Shear modulus, maximum zone-centre phonon frequency without LO shift and longitudinal speed of sound across crystals that contain cobalt

Using LAMMPS with MEAM, the shear modulus, maximum zone-centre phonon frequency without LO shift and longitudinal speed of sound were calculated for 7 crystals that contain cobalt, and the results are collected below.

\begin{tabular}{lrrr}
\hline
crystal & shear modulus (GPa) & max. phonon at Γ, no LO shift (cm⁻¹) & longitudinal speed of sound (km/s) \\
\hline
MnCo (CsCl type) & 32.5 & 226.78 & 5.15 \\
CoCu3 (Cmcm) & 58.5 & 242.94 & 5.15 \\
Ti5Co11 (P4mm) & 68.2 & 353.12 & 5.96 \\
CoPt7 (Fm-3m) & 69.9 & 198.33 & 4.24 \\
MnFe6Co (P4/mmm) & 81.2 & 285.31 & 6.02 \\
FeCo4Ni3 (P3m1) & 87.4 & 302.11 & 6.09 \\
Co2Ni (I4/mmm) & 87.9 & 279.83 & 5.98 \\
\hline
\end{tabular}

Among the crystals listed, FeCo4Ni3 has the highest longitudinal speed of sound (6.09 km/s) and CoPt7 the lowest (4.24 km/s). The table shows a tendency for longitudinal speed of sound and maximum zone-centre phonon frequency without LO shift to increase together: where the longitudinal speed of sound is higher, the maximum zone-centre phonon frequency without LO shift is mostly higher. MnFe6Co and Ti5Co11 run against this tendency. The longitudinal speed of sound of MnFe6Co is higher (6.02 km/s against 5.96 km/s), yet its maximum zone-centre phonon frequency without LO shift is lower (285.31 cm⁻¹ against 353.12 cm⁻¹). With longitudinal speed of sound values of 5.96 km/s and 5.98 km/s, Ti5Co11 and Co2Ni are close in this respect. Their maximum zone-centre phonon frequency without LO shift, however, is 353.12 cm⁻¹ and 279.83 cm⁻¹ respectively.